### Table of elastic constant C11, Poisson's ratio and minimum direct gap for crystals with the fluorite structure

This entry lists 13 crystals with the fluorite structure together with their elastic constant C11, Poisson's ratio and minimum direct gap, which I obtained from PBE calculations in VASP 6.6.1.

```
crystal  C11 (GPa)  Poisson's ratio  minimum direct gap (eV)
HgF2        134.96             0.43                    0.902
TiO2        590.39             0.35                    1.776
SrI2         47.23             0.36                    3.174
CdF2        163.66             0.37                    3.430
BaI2         36.72             0.34                    3.597
ZrO2        516.50             0.31                    3.737
HfO2        563.76             0.30                    3.798
SrBr2        56.91             0.34                    4.520
PbF2        103.33             0.35                    4.561
BaBr2        44.05             0.33                    4.778
SrCl2        66.66             0.33                    5.517
BaCl2        51.40             0.32                    5.563
CaF2        154.06             0.29                    7.361
```

- CaF2 has the largest minimum direct gap in the table, 7.361 eV, and HgF2 the smallest, 0.902 eV.
- Crystals with a larger minimum direct gap mostly have a lower Poisson's ratio, though not without exceptions.
- Compare SrCl2 with HfO2: the first has the larger minimum direct gap (5.517 eV against 3.798 eV) and still the higher Poisson's ratio (0.33 against 0.30).
- The minimum direct gap drops steadily along SrCl2 5.517 eV, SrBr2 4.520 eV, SrI2 3.174 eV.